## Young's modulus, lattice parameter a and effective electron mass for a set of crystals with the cubic perovskite structure

Below are Young's modulus, lattice parameter a and effective electron mass of 16 crystals with the cubic perovskite structure. They come from PBE calculations run in GPAW 26.7.0.

| crystal | Young's modulus (GPa) | a (Å) | electron mass (mₑ) |
|---|---|---|---|
| SnSiO3 | 296.0 | 3.717 | 0.300 |
| YAlO3 | 339.6 | 3.718 | 0.470 |
| BaTiO3 | 263.2 | 4.029 | 0.603 |
| CaSnO3 | 213.5 | 4.056 | 0.210 |
| SrSnO3 | 222.3 | 4.101 | 0.185 |
| SnPbO3 | 206.4 | 4.115 | 0.234 |
| CaHfO3 | 233.5 | 4.121 | 0.524 |
| HfSnO3 | 210.0 | 4.155 | 0.255 |
| SrZrO3 | 228.1 | 4.165 | 0.510 |
| BaZrO3 | 233.1 | 4.225 | 0.500 |
| CsPbCl3 | 24.9 | 5.721 | 0.284 |
| RbSnBr3 | 21.3 | 5.879 | 0.128 |
| RbPbBr3 | 19.8 | 5.975 | 0.218 |
| TlPbI3 | 14.4 | 6.340 | 0.168 |
| RbPbI3 | 16.4 | 6.385 | 0.173 |
| CsPbI3 | 17.3 | 6.405 | 0.177 |

- For the effective electron mass, RbSnBr3 marks the low end of the table and BaTiO3 the high end.
- On the whole, the Young's modulus follows the effective electron mass upward.
- CsPbCl3 and SrSnO3 go against the tendency. The effective electron mass is larger for CsPbCl3, at 0.284 mₑ against 0.185 mₑ. Its Young's modulus is still lower, at 24.9 GPa against 222.3 GPa.
- For the 10 crystals that contain oxygen, the mean effective electron mass is 0.379 mₑ. For the rest it is 0.191 mₑ.